### Computed density, volume per atom and net spin moment per atom for a set of crystals that contain oxygen

The table below collects the calculated density, volume per atom and net spin moment per atom of 11 crystals that contain oxygen, obtained with r2SCAN in VASP.

| crystal | density (g/cm³) | volume per atom (Å³) | net moment per atom (μB) |
|---|---|---|---|
| La4Al3FeO12 (Im-3m) | 6.754 | 10.87 | 0.05 |
| TiTaO4 (I-4m2) | 6.457 | 12.55 | 0.14 |
| Hf2NbVO8 (I-4) | 8.184 | 10.63 | 0.17 |
| Sr2NiSeO6 (I4/m) | 5.902 | 11.51 | 0.20 |
| Sr2CaRuO6 (I4/m) | 5.023 | 13.63 | 0.20 |
| Ca2RuBiO6 (Fm-3m) | 5.621 | 14.36 | 0.30 |
| Ba2LaRuO6 (R-3) | 6.467 | 15.68 | 0.30 |
| Ba3Ru2O7 (I4/mmm) | 6.970 | 14.42 | 0.36 |
| CaNbFePbO6 (F-43m) | 6.556 | 12.46 | 0.50 |
| GaFeO3 (cubic perovskite) | 5.607 | 10.28 | 0.61 |
| LaFe3B4O12 (R32) | 4.383 | 10.26 | 0.75 |

No clear connection between the density and the volume per atom appears in these data. For a crystal, the density follows from the mean atomic mass divided by the volume per atom. Taking u and Å³ as units, the factor 1.6605 gives the value in g/cm³.